Ionisation energy and band gap for a set of films with (010) faces

For 14 films with (010) faces, the table gives ionisation energy and band gap. The values come from rev-vdW-DF2 calculations that I run in CP2K 2026.2. For the structures, I rely on relaxations done with r2SCAN before the present calculations.

```
crystal         crystal structure    film  ionisation energy (eV)  band gap (eV)
Y2Si2O7(010)               P2_1/c   5.4 Å                   6.323           3.56
LiInSe2(010)               Pna2_1   4.2 Å                   6.293           2.18
TaTlS3(010)                  Pnma   6.9 Å                   6.166           2.03
GaAlN2(010)                    Cm   6.3 Å                   6.017           2.28
Al2GaAsP2(010)               Imm2   3.9 Å                   5.882           2.06
BaTiAg2S4(010)               I222   3.5 Å                   5.876           1.59
MgSiN2(010)                Pna2_1  16.2 Å                   5.740           3.00
AlGa3PN3(010)                  Cm   6.7 Å                   5.525           1.55
RuPSe(010)                 P2_1/c   5.9 Å                   5.083           0.22
GaIn2AsP2(010)               Imm2  18.4 Å                   5.080           0.64
Al4GaSb5(010)                Imm2  10.9 Å                   4.861           0.62
ScAl5N6(010)                 C2/m  13.2 Å                   4.829           0.99
Sc3In2N5(010)                Immm   9.1 Å                   4.257           1.27
Sr3As4(010)                  Fdd2  13.3 Å                   3.521           0.66
```

The ionisation energy is highest for Y2Si2O7(010), at 6.323 eV, and lowest for Sr3As4(010), at 3.521 eV. I see a tendency for the ionisation energy to be higher in crystals whose band gap is larger. MgSiN2(010) and TaTlS3(010) go against this: MgSiN2(010) has the larger band gap (3.00 eV against 2.03 eV), yet its ionisation energy is lower, 5.740 eV against 6.166 eV.